### Calculated band gaps for crystals that contain gallium

The table below lists the band gaps of 13 crystals that contain gallium, as calculated with BLYP in VASP. The geometries entering these calculations come from an earlier relaxation with PBEsol. The column with the mean atomic mass requires no calculation, since it is determined by the formula alone.

| crystal | structure | band gap (eV) | mean atomic mass (u) |
|---|---|---|---|
| GaIn3Sb2N2 | Pm | 0.0 | 85.7 |
| Al5Ga | C2/m | 0.0 | 34.1 |
| GaInTe2 | R-3m | 0.0 | 109.9 |
| GaIn3Sb4 | Pm | 0.0 | 112.7 |
| BaTiGaIr | F-43m | 0.0 | 111.8 |
| TiZnGaIr | F-43m | 0.2 | 93.8 |
| SrTiGaIr | F-43m | 0.4 | 99.4 |
| Sc2GaN3 | I4/mmm | 0.5 | 33.6 |
| MgTiGaIr | F-43m | 1.0 | 83.5 |
| ScGa2InN4 | P3m1 | 1.3 | 44.4 |
| Ga3AlN4 | Pm | 2.5 | 36.5 |
| Al2GaN3 | Imm2 | 3.4 | 27.6 |
| AlGa3O6 | R3 | 3.5 | 33.2 |

In general, a higher mean atomic mass goes together with a smaller band gap. An exception is SrTiGaIr. Its mean atomic mass of 99.4 u exceeds the 34.1 u of Al5Ga, but its band gap, 0.4 eV, is larger than that of Al5Ga, 0.0 eV. Likewise, ScGa2InN4 has a higher mean atomic mass than Sc2GaN3, 44.4 u as opposed to 33.6 u, but its band gap of 1.3 eV is larger than that of Sc2GaN3, which is 0.5 eV. With mean atomic mass values of 33.6 u and 33.2 u, Sc2GaN3 and AlGa3O6 are close in this respect. Their band gaps, 0.5 eV and 3.5 eV, are not.